# Calculated band gaps for crystals of space group Cmc2_1

I calculated the band gaps for 6 crystals of space group Cmc2_1 with G0W0@PBE, using VASP, and put the results in the table below. The atomic positions and cells were relaxed with r2SCAN first, and the calculations here were run on those structures. The mean atomic mass isn't a calculated result. It follows directly from the formula.

| crystal | mean atomic mass (u) | band gap (eV) |
|---|---|---|
| Li2SiO3 | 15.0 | 8.226 |
| Na2SiO3 | 20.3 | 6.876 |
| Na2GeO3 | 27.8 | 5.696 |
| Na2S3 | 28.4 | 2.451 |
| Na2Se2S | 47.2 | 1.661 |
| Na2Se3 | 56.6 | 1.314 |

Sorted by band gap, the crystals come out in precisely the opposite order to sorting by mean atomic mass, without a single exception. The band gap ranges from 1.314 eV for Na2Se3 up to 8.226 eV for Li2SiO3. The mean band gap is 6.933 eV among the 3 crystals that contain oxygen and 1.809 eV among the remaining ones.